## Calculated minimum direct gap and electron affinity of films that contain tellurium

SIESTA calculations with AM05 gave the minimum direct gap and electron affinity of the 8 films that contain tellurium tabulated below. Structures had been relaxed with PBEsol before these calculations.

| crystal | crystal structure | film | minimum direct gap (eV) | electron affinity (eV) |
|---|---|---|---|---|
| CdHg2Te3(010) | Imm2 | 20.7 Å | 0.57 | 4.307 |
| ScZn2Te3H(11-20) | P-6m2 | 3.9 Å | 0.81 | 4.627 |
| Ge3TeSeS(11-20) | P3m1 | 7.9 Å | 0.96 | 3.959 |
| Pb3Te2Se(110) | I4/mmm | 6.3 Å | 1.07 | 3.344 |
| Cd2Hg2Te3Se(11-20) | P3m1 | 6.8 Å | 1.65 | 3.718 |
| YInTeSe(11-20) | R3m | 4.2 Å | 1.76 | 3.024 |
| GaCuTeS(11-20) | R3m | 4.0 Å | 1.88 | 3.435 |
| Zn5Te2Se2S(11-20) | R3m | 6.1 Å | 2.19 | 3.311 |

ScZn2Te3H(11-20) has the largest electron affinity in the table (4.627 eV), YInTeSe(11-20) the smallest electron affinity (3.024 eV). Crystals with a larger minimum direct gap mostly have a smaller electron affinity. Against this, ScZn2Te3H(11-20) has a larger minimum direct gap than CdHg2Te3(010) (0.81 eV against 0.57 eV) but a larger electron affinity (4.627 eV against 4.307 eV). The electron affinity averages 3.471 eV among the 5 crystals that contain selenium and 4.123 eV among the others.